Below are 12 zinc-doped crystals. Their distance to the site's neighbours, change in volume per atom and substitution energy were calculated with PET-OMat-S. The program was UPET.

| crystal | crystal structure | defect | mean distance to neighbours (Å) | change in volume (%) | substitution energy (eV) |
|---|---|---|---|---|---|
| Si3N4 | P31c | Zn-doped, cell of 28 atoms | 1.9395 | 2.67 | 6.057 |
| Li2AlGaO4 | C2/m | Zn-doped, cell of 32 atoms | 2.0888 | 0.68 | 2.718 |
| Zr2Si | I4/mcm | Zn-doped, cell of 24 atoms | 2.8187 | 0.47 | 1.933 |
| Ga2InN3 | P3m1 | Zn-doped, cell of 36 atoms | 2.0883 | 0.57 | 1.775 |
| Al3CuPt | P-3m1 | Zn-doped, cell of 30 atoms | 2.7805 | 0.14 | 0.470 |
| GaBP2 | R3m | Zn-doped, cell of 28 atoms | 2.2777 | -0.69 | 0.433 |
| In6AsP5 | C222 | Zn-doped, cell of 24 atoms | 2.4419 | -2.02 | 0.375 |
| In | fcc | Zn-doped, cell of 27 atoms | 3.3160 | -1.13 | 0.319 |
| Al2GaIn3N6 | P3m1 | Zn-doped, cell of 36 atoms | 2.0416 | -1.82 | 0.225 |
| NaLiGaH2 | I4mm | Zn-doped, cell of 25 atoms | 1.8430 | -0.94 | 0.192 |
| TiCo | CsCl type | Zn-doped, cell of 32 atoms | 2.6234 | -0.85 | 0.095 |
| LiMg7 | P-6m2 | Zn-doped, cell of 32 atoms | 3.1174 | -1.41 | -0.039 |

The change in volume per atom and the substitution energy tend to rise together. There may be exceptions. The tendency does not hold for Zn-doped TiCo and Zn-doped In6AsP5. The change in volume per atom of Zn-doped TiCo is -0.85 %, that of Zn-doped In6AsP5 is -2.02 %. The substitution energy of Zn-doped TiCo is 0.095 eV, that of Zn-doped In6AsP5 is 0.375 eV, so it is lower for Zn-doped TiCo. The change in volume per atom ranges from -2.02 % for Zn-doped In6AsP5 to 2.67 % for Zn-doped Si3N4.